We calculated the bulk modulus, shear modulus and effective hole mass of 6 crystals that contain iodine with PBE+D3(BJ) in CP2K. The table collects the results.

| crystal | bulk modulus (GPa) | shear modulus (GPa) | hole mass (mₑ) |
|---|---|---|---|
| Li3SI (R3) | 30.60 | 14 | 0.707 |
| KLi3I4 (Pm-3m) | 19.18 | 12 | 0.738 |
| SnPbI4 (P2/m) | 14.13 | 7 | 0.747 |
| K3LiI4 (Pm-3m) | 14.39 | 8 | 0.921 |
| RbPb2I5 (I4/mcm) | 16.84 | 10 | 0.930 |
| Cs3I2Br (C2/m) | 12.53 | 8 | 1.190 |

The crystals with a higher bulk modulus mostly have a smaller effective hole mass. Compared with SnPbI4, RbPb2I5 has the higher bulk modulus (16.84 GPa against 14.13 GPa), yet its effective hole mass is larger, at 0.930 mₑ against 0.747 mₑ.